## Crystals of space group P4/mmm: effective electron mass and elastic constant C11

What follows is a table of effective electron mass and elastic constant C11 for 13 crystals of space group P4/mmm, all of it calculated with PBE in the unnamed plane-wave code.

```
crystal     electron mass (mₑ)  C11 (GPa)
Sr2ZrHfO6                 0.52        322
Ba2SrZr3O9                0.51        297
HfAl2SnO6                 0.48        332
LaHf2CuO6                 0.42        308
LaTi2AuO6                 0.42        307
MgHfAl2O6                 0.35        386
LiSn2BiO6                 0.35        266
CaSn2PbO6                 0.23        276
SrSn2PbO6                 0.22        267
LiGe2BiO6                 0.21        282
SrCaSn2O6                 0.19        283
Ba2ZrPbO6                 0.18        244
Cd2AgCCl                  0.17        101
```

Of all the crystals in the table, Sr2ZrHfO6 has the largest effective electron mass, 0.52 mₑ. The smallest effective electron mass, 0.17 mₑ, belongs to Cd2AgCCl. The effective electron mass and the elastic constant C11 largely move in step: the larger the one, the higher the other, as a rule.

Ba2SrZr3O9 and MgHfAl2O6 break the pattern. With 0.51 mₑ, Ba2SrZr3O9 has the larger effective electron mass (against 0.35 mₑ for MgHfAl2O6), while its elastic constant C11 of 297 GPa is lower than the 386 GPa of MgHfAl2O6. A second exception involves LiSn2BiO6 and SrCaSn2O6: LiSn2BiO6 has the larger effective electron mass (0.35 mₑ against 0.19 mₑ), yet its elastic constant C11 of 266 GPa is lower than the 283 GPa of SrCaSn2O6. On average, the effective electron mass is 0.44 mₑ for the 4 crystals that contain hafnium and 0.28 mₑ for the rest.